Films that contain tantalum compared by work function and density of states near the Fermi level

This table covers 11 films that contain tantalum. Their work function and density of states near the Fermi level were calculated in SIESTA 5.4.2 at the PBE level. The structures had been relaxed beforehand with LDA.

```
crystal          crystal structure                     film  work function (eV)  DOS within 0.2 eV of the Fermi level (states/eV per atom)
TaNbW2O8(010)                 Cmmm                    7.0 Å               5.024                                                      0.322
TaGeC2(10-10)               P6_3mc                   14.1 Å               4.498                                                      0.232
TiTaWMo(010)                  Cmm2                    6.8 Å               4.418                                                      1.228
TiTaNbMo3(010)                Cmm2                    4.5 Å               4.196                                                      1.048
Ta2NbAl9(100)                 C2/m                   13.6 Å               4.099                                                      0.396
TaNb2N3(11-20)                   –   9 Å, Ta at the surface               4.052                                                      0.546
Ta2Ni(101)                  I4/mcm                    9.4 Å               3.733                                                      1.043
TaRe(100)                     Cmmm                   11.0 Å               3.458                                                      0.814
TiTa3C3(11-20)                 R3m                    6.1 Å               3.411                                                      0.641
HfTiTaN3(11-20)               P3m1                    4.6 Å               3.276                                                      0.562
TaW3Si3Ge2(100)                  –  12 Å, Ta at the surface               2.983                                                      0.376
```

- The largest work function in the table belongs to TaNbW2O8(010) (5.024 eV), the smallest to TaW3Si3Ge2(100) (2.983 eV).
- In this table, density of states near the Fermi level and work function show no clear relation.
- Mean work function: 4.343 eV for the 4 crystals that contain niobium, 3.682 eV for the others.